Table of c-axis Drude plasma energy, maximum zone-centre phonon frequency without LO shift and lattice parameter a for crystals of space group P4mm that contain copper

The 10 crystals of space group P4mm that contain copper in this table are compared by c-axis Drude plasma energy, maximum zone-centre phonon frequency without LO shift and lattice parameter a. The calculations used PBEsol and were run in VASP 6.6.1.

<table>
<tr><th>crystal</th><th>c-axis Drude plasma energy (eV)</th><th>max. phonon at Γ, no LO shift (cm⁻¹)</th><th>a (Å)</th></tr>
<tr><td>Al3CuPtRh</td><td>4.255</td><td>353</td><td>3.02</td></tr>
<tr><td>NbAlCoCu</td><td>3.086</td><td>330</td><td>2.80</td></tr>
<tr><td>TaAlCoCu</td><td>3.067</td><td>325</td><td>2.81</td></tr>
<tr><td>TiAlNiCu</td><td>4.051</td><td>306</td><td>2.85</td></tr>
<tr><td>Ti2CuRu</td><td>4.443</td><td>306</td><td>3.14</td></tr>
<tr><td>Ti2AlCu</td><td>3.018</td><td>295</td><td>2.85</td></tr>
<tr><td>CoNiCu2</td><td>5.607</td><td>291</td><td>2.48</td></tr>
<tr><td>NbCuPtRu</td><td>3.259</td><td>235</td><td>3.20</td></tr>
<tr><td>CuRuMo2</td><td>4.142</td><td>231</td><td>3.16</td></tr>
<tr><td>Ta2CuRu</td><td>3.495</td><td>215</td><td>3.19</td></tr>
</table>

Of the crystals listed, CoNiCu2 has the highest c-axis Drude plasma energy, 5.607 eV, and Ti2AlCu has the lowest, 3.018 eV. Knowing the c-axis Drude plasma energy of a crystal in this table does not allow a useful estimate of its maximum zone-centre phonon frequency without LO shift. Calculations of this kind do not show whether all of these crystals can be made. Some of them exist only on paper.